Using GPAW 26.7.0 with GLLB-SC, we obtained the band gaps of 14 crystals that contain oxygen, listed in the table below. All crystals entered the calculations in structures previously relaxed with PBE. Mean atomic masses are taken from the formulas and do not depend on the calculations.

```
crystal           structure  mean atomic mass (u)  band gap (eV)
Zn3CdO4                  Cm                  46.6            1.7
In2O3                   R3m                  55.5            2.0
SnO2                   Pa-3                  50.2            2.3
GeSnO3                 Amm2                  47.9            2.3
ZnSnO3                  R-3                  46.4            3.1
MgZnO2                  R3m                  30.4            3.8
PbZrO3     cubic perovskite                  69.3            4.7
Ti3GeO8                  C2                  28.7            5.9
ScGaO3                  R32                  32.5            6.3
Sc2AlGaO6                Cm                  28.3            6.5
KAlO2                 Fd-3m                  24.5            6.8
Al2O3                   R3m                  20.4            7.1
LiYO2                P2_1/c                  32.0            7.6
SiO2                 P3_221                  20.0            9.7
```

The mean atomic mass and the band gap tend to move in opposite directions. Where the mean atomic mass is higher, the band gap is mostly smaller. Compare PbZrO3 and Zn3CdO4: the mean atomic mass is 69.3 u for PbZrO3 and 46.6 u for Zn3CdO4, while the band gap is 4.7 eV and 1.7 eV. Against the tendency, the band gap of PbZrO3 is larger.

The comparison of LiYO2 with Sc2AlGaO6 gives one more exception. With 32.0 u, the mean atomic mass of LiYO2 is higher than the 28.3 u of Sc2AlGaO6, but the band gap of LiYO2 is larger, 7.6 eV against 6.5 eV. The 3 crystals that contain tin have a mean band gap of 2.6 eV, the others one of 5.6 eV.